**Computed values for crystals that contain titanium: minimum direct gaps**

Calculated minimum direct gaps are given for 10 crystals that contain titanium. The calculations were done with PBE0 in VASP. A separate method, PBE, was used earlier to relax the structures. No calculation gives the mean atomic mass. It is read from the formula.

```
crystal          structure  mean atomic mass (u)  minimum direct gap (eV)
TiSiO4              Pmc2_1                    23                    5.995
TiPtSi        half-Heusler                    90                    3.341
Ba2ZrTiO6             Pmm2                    51                    4.514
Sr3ZrTi2O9          P4/mmm                    40                    4.322
Zr3Hf3Ti2O16            C2                    48                    5.869
KZrTiBiO6               Cm                    48                    5.295
TiPtSn        half-Heusler                   121                    2.834
TiO2                  Pnma                    27                    5.417
TiPtGe        half-Heusler                   105                    3.220
TiO2              I4_1/amd                    27                    4.570
```

In most cases, a larger minimum direct gap goes with a lower mean atomic mass. Exceptions may occur. One exception is Zr3Hf3Ti2O16 compared with TiO2 (I4_1/amd): Zr3Hf3Ti2O16 has the larger minimum direct gap of the two (5.869 eV against 4.570 eV), yet its mean atomic mass is higher (48 u against 27 u). The minimum direct gap ranges from 2.834 eV for TiPtSn to 5.995 eV for TiSiO4. Consider TiPtSi 3.341 eV, TiPtGe 3.220 eV, TiPtSn 2.834 eV. One element is replaced by the next one down its group. The minimum direct gap falls every time.